The table below lists the volume per atom and band gap of 9 crystals that contain lead, calculated with PBEsol in VASP 6.6.1.

| crystal | volume per atom (Å³) | band gap (eV) |
|---|---|---|
| PbF2 (Pnma) | 15.7 | 4.22 |
| PbO2 (I4/mmm) | 12.6 | 0.00 |
| HgPbBr6 (Fm-3m) | 41.6 | 0.00 |
| PbS (Cmcm) | 25.2 | 1.09 |
| PbS (P4mm) | 22.9 | 0.00 |
| PbS (CsCl type) | 22.9 | 0.00 |
| PbTe (Imm2) | 46.8 | 0.44 |
| PbO2 (CdI2 type) | 15.4 | 0.69 |
| PbS2 (Pnnm) | 27.3 | 0.52 |

PbF2 and PbO2 (CdI2 type) have nearly the same volume per atom (15.7 Å³ and 15.4 Å³) but clearly different band gaps (4.22 eV and 0.69 eV). Sorting the crystals by volume per atom does not bring any clear order into the band gap.